The following table gives calculated density of states near the Fermi level and maximum atomic spin moment for 11 crystals that contain cobalt. The calculations used LDA as implemented in GPAW. All structures had been relaxed with PBEsol prior to the calculations reported here.

```
crystal   structure  DOS within 0.2 eV of the Fermi level (states/eV per atom)  max. spin moment of an atom (μB)
Co2PtRh        P2/m                                                       1.53                             1.851
Co4PdPt5       P4/m                                                       1.49                             1.759
Co4N          Pm-3m                                                       1.39                             1.865
NbCoCu         Imma                                                       1.31                             0.000
FeCo           Cmme                                                       1.29                             2.353
MnCo2Pt5       Cmmm                                                       1.20                             3.220
InCoNi         P3m1                                                       1.15                             0.855
FeCo2Pd        Pmmm                                                       1.03                             2.482
Co5Pd           R32                                                       0.89                             1.690
NbCo2Pt      P4/mmm                                                       0.70                             0.343
MnCo2Pb     Heusler                                                       0.37                             3.063
```

The density of states near the Fermi level ranges from 0.37 states/eV per atom for MnCo2Pb to 1.53 states/eV per atom for Co2PtRh. Knowing the density of states near the Fermi level of one of these crystals gives little indication of its maximum atomic spin moment. The density of states near the Fermi level hardly distinguishes NbCoCu from FeCo, at 1.31 states/eV per atom and 1.29 states/eV per atom, whereas the maximum atomic spin moment differs clearly: 0.000 μB against 2.353 μB.